## Crystals of three elements: densities of states near the Fermi level

This table gives the densities of states near the Fermi level of 8 crystals of three elements. The values come from LDA calculations run in PySCF 2.15.1. Atomic positions and cells were relaxed beforehand with r2SCAN. Unlike the other columns, the mean atomic mass is fixed by the formula.

| crystal | structure | mean atomic mass (u) | DOS within 0.2 eV of the Fermi level (states/eV per atom) |
|---|---|---|---|
| Fe2CoSn | F-43m | 72.33 | 0.81 |
| Ta3SiC4 | P-43m | 77.37 | 0.52 |
| Cd2SeS | P4/nmm | 83.96 | 0.24 |
| AlWMo2 | Ama2 | 100.68 | 0.44 |
| In3Ag3Bi2 | Pm | 135.75 | 0.39 |
| TaPt2Mo | Pmm2 | 166.77 | 0.46 |
| Pt2WMo | P4/mmm | 167.49 | 0.81 |
| Pt2WMo | Pmm2 | 167.49 | 0.69 |

These data show no clear dependence of the mean atomic mass on the density of states near the Fermi level.